**Calculated volume per atom and Poisson's ratio of crystals that contain gallium**

This table collects calculated volume per atom and Poisson's ratio for 7 crystals that contain gallium, obtained with MACE-MPA-0 in MACE 0.3.16. The mean atomic mass is given by the composition and needs no calculation.

```
crystal     structure  mean atomic mass (u)  volume per atom (Å³)  Poisson's ratio
AlGaSbP        P222_1                  62.4                 24.88            0.284
Ga2In3P5         Imm2                  63.9                 24.34            0.298
Zn2GaIn3O8       R-3m                  48.1                 12.62            0.314
GaB3Sb3P          R3m                  62.3                 18.73            0.336
GaIn5As2N4         Cm                  70.8                 18.78            0.343
Ga4Co3Ir        Im-3m                  81.0                 12.69            0.348
ScAl3Ga2N6       P3m1                  29.1                 11.65            0.387
```

The Poisson's ratio tends to fall as the volume per atom rises across the table. An exception appears when GaIn5As2N4 is compared with Zn2GaIn3O8. With a volume per atom of 18.78 Å³ against 12.62 Å³, GaIn5As2N4 has the larger volume per atom, while its Poisson's ratio (0.343) is higher than that of Zn2GaIn3O8 (0.314). The mean Poisson's ratio is 0.306 for the 3 crystals that contain phosphorus and 0.348 for the others.

The calculations say nothing about whether each crystal can actually be made. Several of them are hypothetical.